We used VASP 6.6.1 with PBE to calculate the maximum atomic spin moment, distance to the site's neighbours, change in volume per atom and substitution energy of 8 point defects in crystals that contain oxygen. The table shows the values.

```
crystal    crystal structure                      defect  max. spin moment of an atom (μB)  mean distance to neighbours (Å)  change in volume (%)  substitution energy (eV)
Al2P3H3O9             P6_3/m  Cl-doped, cell of 34 atoms                               0.3                           2.3310                   5.6                     4.581
La2AlGaO6                R-3  Hg-doped, cell of 40 atoms                               0.2                           2.2379                   3.9                     6.553
Hf3GeO8                P-43m   Y-doped, cell of 24 atoms                               0.1                           2.3526                   3.5                     2.109
ZrTiO4                 I-4m2  In-doped, cell of 30 atoms                               0.2                           2.1585                   3.0                     6.510
LiTi2O4               spinel  Fe-doped, cell of 28 atoms                               3.3                           1.9949                   0.9                     3.760
TaNbO5                    Cm  Mo-doped, cell of 28 atoms                               0.8                           1.9881                  −0.3                     2.994
Ba2HfTiO6             P4/mmm   V-doped, cell of 40 atoms                               0.9                           2.0043                  −0.4                     2.539
GePbB2O6                 R-3  In-doped, cell of 40 atoms                               0.4                           2.5258                  −1.4                     1.247
```

The substitution energy is highest for Hg-doped La2AlGaO6 and lowest for In-doped GePbB2O6. Where the change in volume per atom is larger, the substitution energy is usually higher too. An exception is Y-doped Hf3GeO8. Its change in volume per atom is larger than that of Fe-doped LiTi2O4 (3.5 % against 0.9 %), but its substitution energy is lower: 2.109 eV against 3.760 eV. All defects are neutral, and their energies refer to exchange of atoms with the pure elements.